Below are calculated density of states near the Fermi level, surface energy and work function for 6 films with (110) faces that contain rhodium. The calculations used r2SCAN and ran in GPAW.

<table>
<tr><th>crystal</th><th>crystal structure</th><th>film</th><th>DOS within 0.2 eV of the Fermi level (states/eV per atom)</th><th>surface energy (J/m²)</th><th>work function (eV)</th></tr>
<tr><td>Al2RhIr(110)</td><td>P4/mmm</td><td>8.4 Å</td><td>0.41</td><td>2.0</td><td>5.0</td></tr>
<tr><td>LiRh2As(110)</td><td>Heusler</td><td>10.3 Å</td><td>0.42</td><td>1.0</td><td>4.0</td></tr>
<tr><td>Al2NiRh(110)</td><td>P4/mmm</td><td>8.3 Å</td><td>0.44</td><td>1.7</td><td>4.8</td></tr>
<tr><td>Al3NiPtRh(110)</td><td>P4mm</td><td>8.3 Å</td><td>0.46</td><td>1.6</td><td>4.9</td></tr>
<tr><td>RhO2(110)</td><td>rutile</td><td>12.7 Å</td><td>0.70</td><td>1.4</td><td>6.7</td></tr>
<tr><td>NbRh(110)</td><td>P4/mmm</td><td>4.0 Å</td><td>1.15</td><td>2.5</td><td>4.2</td></tr>
</table>

There is no obvious pattern between the surface energy and the work function in these data. RhO2(110) has the largest work function in the table, at 6.7 eV. LiRh2As(110) has the smallest, at 4.0 eV.